We calculated the Poisson's ratio and Young's modulus of 9 crystals of space group P1 with PET-OMAD-S, using UPET, and the results are collected in the table. The mean atomic mass is not a calculated result. It follows directly from the formula.

| crystal | Poisson's ratio | mean atomic mass (u) | Young's modulus (GPa) |
|---|---|---|---|
| Si8GeSn | 0.27 | 41.60 | 111 |
| ZrHf2Si3N8 | 0.30 | 46.04 | 184 |
| Al3Ga2InAs3P3 | 0.28 | 54.41 | 93 |
| AlGaIn4P6 | 0.29 | 61.82 | 86 |
| GaIn5As2P4 | 0.29 | 76.46 | 77 |
| Zn4Cd6Te3SeS6 | 0.34 | 79.51 | 56 |
| Cu2HgPbSeS3 | 0.38 | 88.75 | 44 |
| Te5Se | 0.31 | 119.50 | 31 |
| Cu2Au3Sn | 0.43 | 139.45 | 52 |

Of all the crystals listed, ZrHf2Si3N8 has the highest Young's modulus (184 GPa) and Te5Se the lowest (31 GPa). There is an inverse tendency here: a higher Young's modulus usually comes with a lower mean atomic mass. One exception is ZrHf2Si3N8 compared with Si8GeSn. Although the Young's modulus of ZrHf2Si3N8 is higher, at 184 GPa against 111 GPa, its mean atomic mass of 46.04 u is higher than the 41.60 u of Si8GeSn. The 3 crystals that contain selenium have a mean Young's modulus of 44 GPa, the others one of 100 GPa.